Computed band gap, density and volume per atom of selected crystals of space group Imm2 that contain aluminium

Here we collect calculated band gap, density and volume per atom for 7 crystals of space group Imm2 that contain aluminium. The calculations used r2SCAN and were run in the unnamed plane-wave code. Keep in mind that the mean atomic mass is taken from the formula and is not an outcome of the calculations.

| crystal | mean atomic mass (u) | band gap (eV) | density (g/cm³) | volume per atom (Å³) |
|---|---|---|---|---|
| Al4GaP5 | 33.25 | 1.91 | 2.69 | 20.5 |
| AlIn6BP6N2 | 58.79 | 0.00 | 4.79 | 20.4 |
| TbYAl8 | 46.37 | 0.00 | 4.09 | 18.8 |
| Al2GaP3 | 36.10 | 1.92 | 2.93 | 20.5 |
| Al4GaSb5 | 78.65 | 1.26 | 4.45 | 29.4 |
| Al8Ni2CuAgPt4 | 80.31 | 0.00 | 9.69 | 13.8 |
| Al2In3N5 | 46.85 | 1.09 | 5.85 | 13.3 |

Crystals with a larger band gap mostly have a lower density, though this is a tendency and not a strict rule. The trend does not hold for Al2In3N5 and TbYAl8. The band gap is 1.09 eV for Al2In3N5 and 0.00 eV for TbYAl8, while the density is 5.85 g/cm³ and 4.09 g/cm³ respectively, so the density of Al2In3N5 is higher. Averaged over the 3 crystals that contain gallium, the band gap is 1.70 eV. For the remaining crystals the mean is 0.27 eV.